Crystals of space group R3m that contain selenium: computed density, lattice parameter a and band gap

For 7 crystals of space group R3m that contain selenium, the density, lattice parameter a and band gap given here come from revTPSS calculations run in VASP. Values of mean atomic mass come from the chemical formula rather than from the calculations.

| crystal | density (g/cm³) | a (Å) | mean atomic mass (u) | band gap (eV) |
|---|---|---|---|---|
| Zr2HfTiSe8 | 6.8 | 4.9533 | 86.71 | 0.00 |
| CdPbTeSe | 7.7 | 4.3139 | 131.55 | 0.21 |
| HgPb4Te4Se | 8.5 | 4.5060 | 161.88 | 0.51 |
| CdPb4Te4Se | 8.0 | 4.4809 | 153.06 | 0.70 |
| CdPbSeS | 7.3 | 4.1075 | 107.66 | 0.77 |
| Mg4TeSe3 | 3.4 | 4.3058 | 57.72 | 1.81 |
| Mg4Se3S | 3.0 | 4.1666 | 45.77 | 2.88 |

Crystals with a larger lattice parameter a mostly have a smaller band gap, though not without exception. Compare HgPb4Te4Se with CdPbTeSe: the lattice parameter a is 4.5060 Å against 4.3139 Å, while the band gap is 0.51 eV against 0.21 eV, so the band gap of HgPb4Te4Se is larger despite its larger lattice parameter a. The lattice parameter a of Zr2HfTiSe8, 4.9533 Å, is the largest lattice parameter a listed, while that of CdPbSeS, 4.1075 Å, is the smallest lattice parameter a. CdPbTeSe and Mg4TeSe3 have nearly the same lattice parameter a (4.3139 Å and 4.3058 Å) but clearly different band gaps (0.21 eV and 1.81 eV).